### Calculated density and formation energy of crystals of three elements

The following table gives 11 crystals of three elements together with their density and formation energy, as obtained from r2SCAN+SOC calculations run in the unnamed code.

\begin{tabular}{lrrr}
\hline
crystal & structure & density (g/cm³) & formation energy (eV/atom) \\
\hline
Ge2Pb3C & P3m1 & 7.893 & 0.770 \\
In7CuAu4 & P-43m & 10.199 & -0.240 \\
Rb2LiAu3 & P-3m1 & 6.630 & -0.311 \\
Ti3Al2W & P4/mmm & 6.562 & -0.325 \\
PdIrGe2 & P2\_1/c & 11.658 & -0.404 \\
CaZn5Te6 & P-31m & 6.204 & -0.443 \\
Th2InH4 & I4/mcm & 9.774 & -0.559 \\
ZrTa3C4 & Pmmm & 12.300 & -0.831 \\
TiTa3C4 & Pmmm & 12.194 & -0.859 \\
Zr2TeSe & Amm2 & 7.295 & -1.167 \\
HfNb5N6 & P-6m2 & 9.319 & -1.387 \\
\hline
\end{tabular}

There is no obvious tendency connecting formation energy and density in this table, so one cannot be used to guess the other. Of all the crystals in the table, Ge2Pb3C has the highest formation energy, at 0.770 eV/atom, and HfNb5N6 the lowest formation energy, at -1.387 eV/atom.